**Table of maximum zone-centre phonon frequency without LO shift, mean nearest-neighbour distance and density for crystals of space group Imm2**

This table collects the maximum zone-centre phonon frequency without LO shift, mean nearest-neighbour distance and density of 19 crystals of space group Imm2. The values come from SevenNet-0+D3(BJ) calculations carried out in SevenNet.

```
crystal	max. phonon at Γ, no LO shift (cm⁻¹)	mean nearest-neighbour distance (Å)	density (g/cm³)
CaHf2PbO6	789.67	2.1486	8.69
Mg2HgSeS2	327.36	2.4851	4.42
Hg5SeS4	268.81	2.5722	7.53
LaSc3O6	682.49	2.0906	4.91
HfWSi2O8	863.30	1.8109	7.47
Hf2SiGeO8	857.52	1.8696	7.62
BaSrCuO3	482.04	2.1656	5.87
Sb2CO5	1459.89	1.7290	5.37
Mg5SeS4	352.28	2.4473	2.38
Zr2SiSnO8	811.09	1.9231	5.47
Ti2SiSnO8	805.41	1.8682	5.00
HfSi2PbO8	883.43	1.8166	7.53
Al5Sb4As	313.61	2.5772	4.18
GaIn6As6P	303.05	2.5870	5.42
WMo3Se2S6	428.91	2.4257	6.37
AlInCu2O4	742.71	1.8980	5.78
SrCaZr2O6	768.71	2.1636	4.92
Be2HgSeS2	516.32	2.1911	5.61
SrHfAl2O6	782.83	1.9527	6.71
```

Crystals with a larger mean nearest-neighbour distance tend to have a lower maximum zone-centre phonon frequency without LO shift. An exception is CaHf2PbO6. With a larger mean nearest-neighbour distance than AlInCu2O4 (2.1486 Å and 1.8980 Å), it has the higher maximum zone-centre phonon frequency without LO shift (789.67 cm⁻¹ and 742.71 cm⁻¹). No crystal in the table exceeds the mean nearest-neighbour distance of GaIn6As6P, which is 2.5870 Å. None falls below that of Sb2CO5, which is 1.7290 Å.